Here you find calculated band gaps for 8 crystals of space group I4_1/a. The method is LDA, and the program is Quantum ESPRESSO. We did not relax the structures with the same method. The relaxation was done before, with r2SCAN. The column with mean atomic mass is not a result of the calculations. It follows directly from the formula.

| crystal | band gap (eV) | mean atomic mass (u) |
|---|---|---|
| SrWO4 | 4.3 | 55.9 |
| LaNbS4 | 1.2 | 60.0 |
| ZrGeO4 | 3.9 | 38.0 |
| NaReO4 | 3.5 | 45.5 |
| ZrSnO4 | 3.2 | 45.7 |
| NbO2 | 0.2 | 41.6 |
| LaNbO4 | 4.2 | 49.3 |
| LaNbSe4 | 0.8 | 91.3 |

The band gap does not tell you much about the mean atomic mass here. We see no clear trend.